In the table that follows, 7 crystals with the half-Heusler structure are listed together with their elastic constant C12, Debye temperature and shear modulus, as calculated with r2SCAN in GPAW.

| crystal | C12 (GPa) | elastic Debye temperature (K) | shear modulus (GPa) |
|---|---|---|---|
| LiInGe | 27 | 338.6 | 41.6 |
| LiAlGe | 27 | 520.6 | 57.2 |
| LiGaGe | 34 | 382.4 | 43.0 |
| LiMgSb | 37 | 271.7 | 20.4 |
| YPdSb | 67 | 292.9 | 47.6 |
| ZrCoP | 109 | 499.7 | 91.7 |
| TiRuTe | 117 | 339.8 | 59.5 |

The shear modulus and the Debye temperature are broadly related in the same sense, a higher shear modulus usually going with a higher Debye temperature. An exception is provided by YPdSb and LiInGe. The shear modulus is higher for YPdSb, at 47.6 GPa compared with 41.6 GPa, yet the Debye temperature of YPdSb is lower, at 292.9 K compared with 338.6 K.